Below are the density and volume per atom of 12 crystals of space group P4/mmm that contain aluminium. They were calculated, not measured. The method was PET-OMat-S, and the program was UPET 0.3.1. The mean atomic mass was taken from the formula. The calculations do not affect it.

| crystal | density (g/cm³) | volume per atom (Å³) | mean atomic mass (u) |
|---|---|---|---|
| Al4CuRh | 4.54 | 16.73 | 46 |
| Al3GaNi4 | 6.62 | 12.08 | 48 |
| Ba2NbAlO6 | 6.11 | 13.33 | 49 |
| Al7Pb | 4.35 | 18.88 | 50 |
| TaNbAl6 | 5.65 | 16.01 | 54 |
| ScAlAs2 | 4.58 | 20.10 | 55 |
| AlGaNi6 | 8.23 | 11.32 | 56 |
| Al2FeBi3O9 | 8.86 | 11.01 | 59 |
| La2AlBiO6 | 6.99 | 14.49 | 61 |
| Al3Pt | 7.36 | 15.56 | 69 |
| Al6CoAg4Pt | 7.54 | 15.54 | 71 |
| La6AlAs | 6.55 | 29.65 | 117 |

In most pairs of crystals, the one with the higher density has the smaller volume per atom. Al3Pt and Ba2NbAlO6 go against this tendency. Al3Pt has the higher density, 7.36 g/cm³ against 6.11 g/cm³. Yet its volume per atom is larger, 15.56 Å³ against 13.33 Å³. Despite a larger volume per atom, Al3Pt has the higher density. This follows from its mean atomic mass of 69 u. The corresponding value for Ba2NbAlO6 is 49 u. The mass ratio exceeds the volume ratio. Sorted by density, the table starts with Al7Pb at 4.35 g/cm³. It ends with Al2FeBi3O9 at 8.86 g/cm³. Al3GaNi4 and La6AlAs have nearly the same density, 6.62 g/cm³ and 6.55 g/cm³. Their volumes per atom differ clearly, 12.08 Å³ against 29.65 Å³.